Films that contain tantalum compared by density of states near the Fermi level and work function

This table covers 19 films that contain tantalum. It shows density of states near the Fermi level and work function. Each value is an r2SCAN result from the unnamed code.

```
crystal             crystal structure                     film  DOS within 0.2 eV of the Fermi level (states/eV per atom)  work function (eV)
Ta2Ni3(100)                    P4/nmm                    4.7 Å                                                       1.13                 4.2
Ta9Nb2(111)                         –  10 Å, Nb at the surface                                                       1.10                 3.7
Ta8Pd(100)                     I4/mmm                   14.4 Å                                                       0.93                 3.9
TaNbW(001)                          –  10 Å, Ta at the surface                                                       0.87                 4.1
TaW6(010)                        Fmmm                    6.7 Å                                                       0.83                 4.9
TaNbC(11-20)                     P3m1                    4.7 Å                                                       0.78                 3.5
Ta5W4Mo(101)                   P4/mmm                   12.6 Å                                                       0.69                 4.0
TiTaC(11-20)                     P3m1                    7.6 Å                                                       0.66                 3.3
Ta8W(100)                      I4/mmm                    4.9 Å                                                       0.65                 3.7
Ta5Nb10P6N9(10-10)                  –    7 Å, P at the surface                                                       0.59                 4.2
Ta18Al19Ge2(10-11)                  –  13 Å, Ge at the surface                                                       0.58                 3.9
Zr2TiTaSi4(100)                     –   8 Å, Ta at the surface                                                       0.55                 3.9
Ta2N(11-20)                     P-31m                   10.5 Å                                                       0.54                 3.9
Ta2Nb4C3(110)                    C2/m                    9.2 Å                                                       0.53                 3.2
TiTaNbC3(11-20)                  P3m1                    6.2 Å                                                       0.44                 4.0
Ta2AlC(10-10)                P6_3/mmc                   13.3 Å                                                       0.43                 4.2
Ta2AsP(100)                      Imm2                   10.1 Å                                                       0.36                 4.8
Ta6SiC5(100)                        –  10 Å, Ta at the surface                                                       0.33                 3.8
TaNbC2(11-20)                   P-6m2                    3.7 Å                                                       0.25                 3.9
```

Compare work function with density of states near the Fermi level. No clear pattern emerges in this table. Compare the two ends. Ta2Ni3(100) shows the highest density of states near the Fermi level, 1.13 states/eV per atom. TaNbC2(11-20) shows the lowest density of states near the Fermi level, 0.25 states/eV per atom. Split the table in two. The 7 crystals that contain carbon average 0.49 states/eV per atom in density of states near the Fermi level, the others 0.73 states/eV per atom.